### Point defects in crystals that contain nitrogen: distance to the site's neighbours and change in volume per atom

Unnamed-code calculations with PBE supplied the distance to the site's neighbours and change in volume per atom of the 14 point defects in crystals that contain nitrogen tabulated below.

| crystal | crystal structure | defect | mean distance to neighbours (Å) | change in volume (%) |
|---|---|---|---|---|
| InAlN2 | Cm | Sb-doped, cell of 36 atoms | 2.48 | 6.269 |
| Sc2InN3 | Immm | Ge-doped, cell of 30 atoms | 2.55 | 5.953 |
| Ta3NbN4 | Cmm2 | 12.5% S | 2.35 | 5.329 |
| Ge3N4 | Fd-3m | S-doped, cell of 28 atoms | 2.34 | 5.231 |
| Ga2In2AsPN2 | Pm | Si-doped, cell of 24 atoms | 2.37 | 4.752 |
| ZrHfN2 | P-1 | P-doped, cell of 32 atoms | 2.45 | 3.264 |
| Si3Ge2SnN8 | Pm | Al-doped, cell of 28 atoms | 1.86 | 2.063 |
| AlGaAsN | Pmm2 | 25% C | 2.00 | 0.793 |
| WMoN2 | Pmm2 | Nb-doped, cell of 32 atoms | 2.21 | 0.290 |
| WN | WC type | Nb-doped, cell of 36 atoms | 2.22 | 0.270 |
| Zr4HfTiN6 | Cm | O-doped, cell of 36 atoms | 2.33 | 0.114 |
| Zr2Hf3N5 | R-3m | Nb-doped, cell of 30 atoms | 2.31 | -0.699 |
| Nb2CN | R-3m | 25% Ti | 2.18 | -2.828 |
| Nb3CN2 | Amm2 | 16.7% V | 2.19 | -3.081 |

The distance to the site's neighbours ranges from 1.86 Å for Al-doped Si3Ge2SnN8 to 2.55 Å for Ge-doped Sc2InN3. In most cases, a crystal whose distance to the site's neighbours is larger also has a larger change in volume per atom. Against the trend, Nb-doped Zr2Hf3N5 combines a larger distance to the site's neighbours than Al-doped Si3Ge2SnN8 (2.31 Å versus 1.86 Å) with a smaller change in volume per atom (-0.699 % versus 2.063 %). Split by whether they contain indium, the crystals give mean distances to the site's neighbours of 2.47 Å for the 3 that do and 2.22 Å for the others.